# Calculated Poisson's ratio, Young's modulus and Debye temperature for crystals of space group R-3m that contain boron

Using UPET and PET-OMat-S, we determined the Poisson's ratio, Young's modulus and Debye temperature of 9 crystals of space group R-3m that contain boron. The table summarizes these results.

```
crystal      Poisson's ratio  Young's modulus (GPa)  elastic Debye temperature (K)
Ta2Nb2WB5             0.2396                 390.74                            549
Al8Si5B               0.4247                  30.17                            275
YPt3B                 0.3804                 124.79                            239
Ca3LiMgB3N6           0.2067                 158.50                            718
Li4GaBSb2             0.3481                  34.27                            224
TaB2                  0.2015                 474.58                            639
Zr2BC                 0.2693                 249.94                            552
Al8Ge5B               0.3886                  40.71                            255
TaVB2                 0.2465                 361.62                            578
```

The highest Poisson's ratio in the table was found for Al8Si5B, at 0.4247, and the lowest for TaB2, at 0.2015. Crystals with a higher Young's modulus mostly showed a lower Poisson's ratio.

Against this tendency, the Young's modulus of TaVB2 (361.62 GPa) exceeded that of Ca3LiMgB3N6 (158.50 GPa), while the Poisson's ratio of TaVB2, at 0.2465, was higher than that of Ca3LiMgB3N6, at 0.2067. The 3 crystals that contain tantalum had a mean Poisson's ratio of 0.2292, compared with 0.3363 for the others.